# Calculated values of maximum shift of a host atom and density of states near the Fermi level for boron vacancies

The table below lists the maximum shift of a host atom and density of states near the Fermi level of 13 boron vacancies. All values were calculated with PBEsol in VASP.

\begin{tabular}{lrrrr}
\hline
crystal & crystal structure & defect & max. shift of a host atom (Å) & DOS within 0.4 eV of the Fermi level (states/eV per atom) \\
\hline
YRu3B2 & P6/mmm & B vacancy, cell of 35 atoms & 0.12 & 0.737 \\
Fe3CoB4 & Amm2 & B vacancy (site 1 of 3), cell of 23 atoms & 0.05 & 0.732 \\
Ni2B & I4/mcm & B vacancy, cell of 23 atoms & 0.04 & 0.715 \\
GdB6 & Pm-3m & B vacancy, cell of 27 atoms & 0.08 & 0.424 \\
Sc2BC2 & I4/mmm & B vacancy, −0.75\% biaxial strain in the (001) plane, cell of 24 atoms & 0.22 & 0.368 \\
MoB2 & R-3m & B vacancy (site 1 of 2), cell of 23 atoms & 0.09 & 0.354 \\
TaVBe2B2 & P-6m2 & B vacancy, cell of 23 atoms & 0.10 & 0.319 \\
WB2 & P6\_3/mmc & B vacancy (site 1 of 3), cell of 47 atoms & 0.06 & 0.293 \\
ReB2 & P6\_3/mmc & B vacancy, cell of 53 atoms & 0.05 & 0.269 \\
ScBC & P6\_3/mmc & B vacancy, cell of 23 atoms & 0.08 & 0.219 \\
Zr2HfMoB8 & Pmmm & B vacancy (site 1 of 2), cell of 23 atoms & 0.06 & 0.189 \\
YB6 & Pm-3m & B vacancy, cell of 27 atoms & 0.11 & 0.153 \\
AlBSbN & P3m1 & B vacancy, cell of 35 atoms & 0.26 & 0.106 \\
\hline
\end{tabular}

Of all crystals in the table, the B vacancy in AlBSbN has the largest maximum shift of a host atom, at 0.26 Å. The smallest maximum shift of a host atom belongs to the B vacancy in Ni2B, at 0.04 Å. Within this set, knowing the maximum shift of a host atom of a crystal says little about its density of states near the Fermi level.